For this report, 11 crystals that contain platinum were studied. Their density of states near the Fermi level and Fermi velocity, as calculated with LDA in FLEUR, are shown in the table. For the relaxation of the crystal structures, PBEsol was used, a different method from the one behind these values. It should be said that the mean atomic mass is taken from the formula and not from the calculations.

```
crystal      structure  DOS within 0.2 eV of the Fermi level (states/eV per atom)  mean Fermi velocity (×10⁵ m/s)  mean atomic mass (u)
In2Pt     antifluorite                                                      0.383                           11.27                 141.6
AlCuAgPt         F-43m                                                      0.313                           10.77                  98.4
PtBi         NiAs type                                                      0.457                            9.00                 202.0
CuPt              R-3m                                                      0.417                            7.49                 129.3
PtIrW2            Pmm2                                                      0.479                            5.54                 188.7
PtIrWMo           Pmm2                                                      0.510                            5.30                 166.8
Pt2Si     antifluorite                                                      0.578                            5.03                 139.4
PtIr              R-3m                                                      1.340                            4.89                 193.7
PtRu3             Imm2                                                      1.057                            3.98                 124.6
FePt         CsCl type                                                      1.530                            2.92                 125.5
AlCo2Pt         I4/mmm                                                      1.172                            2.27                  85.0
```

The highest density of states near the Fermi level is found for FePt and the lowest for AlCuAgPt, with values of 1.530 states/eV per atom and 0.313 states/eV per atom. The density of states near the Fermi level and the Fermi velocity tend to move in opposite directions, so a higher density of states near the Fermi level usually comes with a lower Fermi velocity. In2Pt and AlCuAgPt go against this tendency. In2Pt has the higher density of states near the Fermi level of the two (0.383 states/eV per atom against 0.313 states/eV per atom), but its Fermi velocity (11.27 ×10⁵ m/s) is higher than that of AlCuAgPt (10.77 ×10⁵ m/s).